Results: entropy at 298 K, volume per atom and Young's modulus of crystals of space group Cm that contain nitrogen

This page collects the entropy at 298 K, volume per atom and Young's modulus of 6 crystals of space group Cm that contain nitrogen, as calculated with r2SCAN in VASP 6.6.1.

| crystal | entropy at 298 K (J/(K·mol of atoms)) | volume per atom (Å³) | Young's modulus (GPa) |
|---|---|---|---|
| GaAl3N4 | 11 | 10.65 | 317 |
| GaAlN2 | 13 | 10.91 | 303 |
| Ga3AlN4 | 14 | 11.17 | 291 |
| Ga3InN4 | 18 | 12.43 | 235 |
| GaInN2 | 19 | 13.44 | 201 |
| GaIn3N4 | 21 | 14.50 | 171 |

In this set, GaAl3N4 has the lowest entropy at 298 K, at 11 J/(K·mol of atoms), and GaIn3N4 the highest entropy at 298 K, at 21 J/(K·mol of atoms). Without exception, the crystals fall in opposite sequences when ranked by Young's modulus and by entropy at 298 K. Of the crystals in the table, 3 contain aluminium. Their mean entropy at 298 K is 13 J/(K·mol of atoms), while that of the others is 19 J/(K·mol of atoms).